### Effective electron mass and lattice parameter a of crystals of space group I4/mmm

We calculate the effective electron mass and lattice parameter a of 7 crystals of space group I4/mmm with HSE06, using VASP, and collect the results below. The formula alone sets the mean atomic mass, so this column is not a calculated result.

| crystal | electron mass (mₑ) | a (Å) | mean atomic mass (u) |
|---|---|---|---|
| Ca2SiO4 | 0.597 | 3.57 | 24.61 |
| Ca2GeO4 | 0.409 | 3.73 | 30.97 |
| BaO2 | 0.556 | 3.80 | 56.44 |
| Ca2SnO4 | 0.364 | 4.01 | 37.55 |
| Ca2HfO4 | 0.462 | 4.04 | 46.09 |
| Ca2PbO4 | 0.399 | 4.20 | 50.19 |
| Ba2HfSe2S2 | 0.269 | 4.94 | 96.46 |

The effective electron mass and the lattice parameter a mostly move in opposite directions across the table. BaO2 and Ca2GeO4 go the other way. BaO2 has the larger effective electron mass, 0.556 mₑ against 0.409 mₑ, and still its lattice parameter a is larger, 3.80 Å against 3.73 Å. Along Ca2SiO4 0.597 mₑ, Ca2GeO4 0.409 mₑ, Ca2SnO4 0.364 mₑ, Ca2PbO4 0.399 mₑ, where only one element moves down its group, the effective electron mass neither rises nor falls all the way.